## Crystals that contain antimony: calculated band gaps

Calculations with r2SCAN in GPAW supplied the band gaps shown here for 8 crystals that contain antimony. Before the calculations, each structure was relaxed with r2SCAN+D3(BJ). Mean atomic mass is not a calculated result but follows from the chemical formula.

| crystal | structure | mean atomic mass (u) | band gap (eV) |
|---|---|---|---|
| Sb2I2F11 | C2 | 47.09 | 0.0 |
| GaSbTeSe2 | P3m1 | 95.41 | 0.0 |
| Bi3Sb3Se4S2 | P3m1 | 114.35 | 0.0 |
| BiSbTe2Se | P2/m | 132.98 | 0.3 |
| BiSbSe3 | R3m | 113.53 | 0.4 |
| Sb4Se3S3 | Pm | 82.01 | 1.1 |
| SbI3 | R-3 | 125.62 | 2.3 |
| SbF5 | P6_3/mmc | 36.12 | 5.1 |

Between mean atomic mass and band gap, the table shows no evident link. Of the entries, 5 contain selenium. Their mean band gap is 0.4 eV, against 2.5 eV for the remainder.